**Crystals that contain tellurium: maximum zone-centre phonon frequency without LO shift, formation energy, volume per atom and density**

Below are calculated maximum zone-centre phonon frequency without LO shift, formation energy, volume per atom and density for 10 crystals that contain tellurium. Method: PET-MAD-S 1.6, program: UPET 0.3.1.

<table>
<tr><th>crystal</th><th>max. phonon at Γ, no LO shift (cm⁻¹)</th><th>formation energy (eV/atom)</th><th>volume per atom (Å³)</th><th>density (g/cm³)</th></tr>
<tr><td>La2BiTe (I4_1/amd)</td><td>116.6</td><td>-1.62</td><td>35.5</td><td>7.195</td></tr>
<tr><td>Mg6TeSe3S2 (Pm)</td><td>351.3</td><td>-1.45</td><td>26.2</td><td>3.037</td></tr>
<tr><td>Mg3Te2Se (C2/m)</td><td>300.6</td><td>-1.13</td><td>24.3</td><td>4.632</td></tr>
<tr><td>Cd6Te2SeS3 (P3m1)</td><td>288.9</td><td>-0.70</td><td>29.0</td><td>5.279</td></tr>
<tr><td>AlInHgTe2S2 (C2)</td><td>435.6</td><td>-0.63</td><td>29.7</td><td>5.284</td></tr>
<tr><td>Be3Cd4Te6Se (R3m)</td><td>480.4</td><td>-0.49</td><td>28.7</td><td>5.456</td></tr>
<tr><td>Zn3Pb2Te4Se (Imm2)</td><td>195.1</td><td>-0.46</td><td>33.6</td><td>5.935</td></tr>
<tr><td>ZnPbTe2 (P-4m2)</td><td>158.5</td><td>-0.37</td><td>37.1</td><td>5.910</td></tr>
<tr><td>AlAuTe2 (I-42d)</td><td>307.6</td><td>-0.36</td><td>30.0</td><td>6.635</td></tr>
<tr><td>Hg3Te2Se (I-4m2)</td><td>142.7</td><td>-0.22</td><td>33.6</td><td>7.713</td></tr>
</table>

Density and volume per atom tend to move together here. The crystals with a higher density mostly show a larger volume per atom. Hg3Te2Se and ZnPbTe2 go against this. Hg3Te2Se has the higher density of the two (7.713 g/cm³ against 5.910 g/cm³), yet its volume per atom is smaller: 33.6 Å³ against 37.1 Å³. Mean atomic mass in u, divided by volume per atom in Å³, times 1.6605, gives the density in g/cm³. Hg3Te2Se has the highest density in the table at 7.713 g/cm³, and Mg6TeSe3S2 the lowest at 3.037 g/cm³. For the 3 crystals that contain sulfur, the density averages 4.533 g/cm³. The others average 6.211 g/cm³.